### Fermi velocity, degree of spin polarisation near the Fermi level and net spin moment per atom for a set of crystals of three elements

For this part of the work we calculated the Fermi velocity, degree of spin polarisation near the Fermi level and net spin moment per atom of 12 crystals of three elements, using r2SCAN+rVV10 as implemented in the unnamed code, and the results are collected in the table below.

```
crystal  structure  mean Fermi velocity (×10⁵ m/s)  degree of spin polarisation (%)  net moment per atom (μB)
Al2CoAg     P4/mmm                           8.807                             19.1                     0.162
AlFe2Mo    Heusler                           1.915                             90.6                     0.227
NiAgO2        R-3m                           2.591                            100.0                     0.250
TiAl2Ir     I4/mmm                           3.260                             78.2                     0.337
TiAl2Co     I4/mmm                           2.689                             54.6                     0.367
TaCrC2      P4/mmm                           5.889                             22.7                     0.617
AlCo2Mo    Heusler                           3.083                             93.6                     0.742
AlFeCo2    Heusler                           6.161                             37.3                     1.256
MnRh2Sn    Heusler                           6.225                             58.9                     1.259
TmInFe2    Heusler                           1.285                             78.7                     1.746
Fe2CoNi       Imm2                           3.154                             63.5                     2.005
Fe2CoPt       Immm                           4.191                             60.3                     2.070
```

Within this set, the net spin moment per atom does not follow the Fermi velocity in any recognisable way.